Here we compare 7 crystals of space group P222_1 that contain sulfur by their lattice parameter b and lattice parameter a. The values are not measured but calculated, with HSE06 in VASP 6.6.1. The mean atomic mass needs no calculation of this kind, since it follows from the formula alone.

```
crystal    mean atomic mass (u)  b (Å)  a (Å)
GeSnS4                     53.3   9.49  5.861
AlGaAg2S4                  55.1  10.41  5.751
ScInCu2S4                  51.9  11.24  5.521
Li2ScInS4                  37.7  11.25  5.702
ScInAg2S4                  63.0  11.46  5.877
Sc2CuAgS4                  48.7  11.61  5.614
ScInAu2S4                  85.2  12.00  5.829
```

Knowing the lattice parameter b of a crystal in this table tells us little about its mean atomic mass. If we separate the 4 crystals that contain indium from the rest, we find a mean lattice parameter b of 11.49 Å for them and of 10.50 Å for the others.